## Crystals that contain aluminium: minimum direct gap, formation energy and density

For 14 crystals that contain aluminium, the minimum direct gap, formation energy and density below were calculated with AM05 in Quantum ESPRESSO 7.5.

```
crystal,minimum direct gap (eV),formation energy (eV/atom),density (g/cm³)
Al2CO (I-42d),2.20,-1.155,3.017
ScAl3N4 (P-43m),3.64,-1.326,3.307
Al4As3P (R3m),1.98,-0.423,3.375
Al4As3P (P3m1),1.70,-0.419,3.376
Al4SbAs3 (P3m1),0.58,-0.288,3.852
ScAlO3 (R3c),4.88,-3.197,4.052
ScAlO3 (R-3),4.74,-3.160,4.055
AlGaIn2AsP3 (Amm2),0.70,-0.298,4.380
Y2ScAlO6 (P-6m2),3.17,-3.355,4.558
YAlO3 (R32),4.30,-3.057,4.776
YAlN2 (P4/mmm),0.41,-1.034,4.992
NbAlO4 (P-4m2),2.23,-2.591,5.185
LaAlO3 (P3m1),2.56,-2.697,5.364
TaAlO4 (I-4m2),2.54,-2.807,6.509
```

Crystals with a higher formation energy mostly have a smaller minimum direct gap. ScAl3N4 and TaAlO4 go against it. Although the formation energy of ScAl3N4 (-1.326 eV/atom) is higher than that of TaAlO4 (-2.807 eV/atom), its minimum direct gap (3.64 eV) is larger than the 2.54 eV of TaAlO4. Of these, ScAlO3 (R3c) has the largest minimum direct gap (4.88 eV) and YAlN2 the smallest minimum direct gap (0.41 eV). Those that contain scandium, 4 in all, average 4.11 eV in minimum direct gap. The remaining crystals average 1.92 eV.